Crystals of 5 elements, density, formation energy, volume per atom and minimum direct gap

This entry collects 14 crystals of 5 elements. For each one I list the density, formation energy, volume per atom and minimum direct gap, calculated in the unnamed code at the r2SCAN level.

```
crystal         structure  density (g/cm³)  formation energy (eV/atom)  volume per atom (Å³)  minimum direct gap (eV)
KLiTaNbO6              R3              5.6                      -2.800                 12.37                      3.3
BaSrHfTiO6          F-43m              6.9                      -3.526                 13.26                      3.0
HfSiGeSnO8           Imm2              7.0                      -2.455                 10.40                      2.8
Zr2HfSnS2O6          Fmm2              6.0                      -2.708                 14.80                      2.6
Mg3Zn2CdSe3S3        P31m              3.8                      -1.229                 23.69                      2.4
BaSrCa2Ti4O12      I4/mmm              4.8                      -3.405                 11.89                      2.3
CaTi2PbSO5           Amm2              5.1                      -2.693                 14.77                      2.2
ZnCu2SiSeS3            Cm              4.4                      -0.637                 18.64                      1.4
BaCa3Nb2Al2O12       I4mm              4.8                      -3.184                 11.88                      1.3
CdCuAgSiS4            I-4              4.4                      -0.617                 20.56                      1.3
Al3In3SbAs3P2        P31m              4.5                      -0.446                 25.63                      1.2
CdCu2SiSe2S2         Fmm2              4.9                      -0.560                 20.67                      1.1
MgAu2SiSe3S            Cm              6.2                      -0.493                 23.80                      1.0
Ag2HgGeSe2S2         Fmm2              5.9                      -0.274                 24.83                      0.2
```

As a rough rule, a higher formation energy comes with a larger volume per atom in these crystals. One exception is HfSiGeSnO8: its formation energy is higher than that of BaSrHfTiO6 (-2.455 eV/atom against -3.526 eV/atom), yet its volume per atom is smaller (10.40 Å³ against 13.26 Å³). Mean formation energy: -2.967 eV/atom over the 7 crystals that contain oxygen, -0.608 eV/atom over all others. Ag2HgGeSe2S2 has the highest formation energy in the table (-0.274 eV/atom), and BaSrHfTiO6 has the lowest formation energy (-3.526 eV/atom).